For 6 crystals of four elements, minimum direct gap and effective electron mass were computed using mBJ in VASP, and the results are collected below. The crystal structures were relaxed beforehand with r2SCAN+rVV10. No calculation lies behind the mean atomic mass. It is fixed by the composition in the formula.

\begin{tabular}{lrrr}
\hline
crystal & mean atomic mass (u) & minimum direct gap (eV) & electron mass (mₑ) \\
\hline
GeSnPb2F8 (P4mm) & 63.14 & 4.33 & 0.752 \\
NbPb2BiO6 (Pmm2) & 81.23 & 2.47 & 1.766 \\
GaB2PN2 (Amm2) & 25.06 & 1.75 & 0.506 \\
AlB2PN2 (Amm2) & 17.93 & 1.60 & 0.509 \\
InB2PN2 (Amm2) & 32.57 & 1.55 & 0.541 \\
GeSnTeSe (Pmc2\_1) & 99.48 & 0.95 & 0.263 \\
\hline
\end{tabular}

Crystals with a larger effective electron mass mostly have a larger minimum direct gap as well, though not in every case. InB2PN2 and GaB2PN2 go against this: InB2PN2 has the larger effective electron mass (0.541 mₑ against 0.506 mₑ), yet its minimum direct gap is smaller, 1.55 eV against 1.75 eV. Going down the group, with one element exchanged at each step, the minimum direct gap does not move in one direction: AlB2PN2 1.60 eV, GaB2PN2 1.75 eV, InB2PN2 1.55 eV. At 4.33 eV, the minimum direct gap of GeSnPb2F8 is the largest in the set, while GeSnTeSe sits at the bottom with 0.95 eV.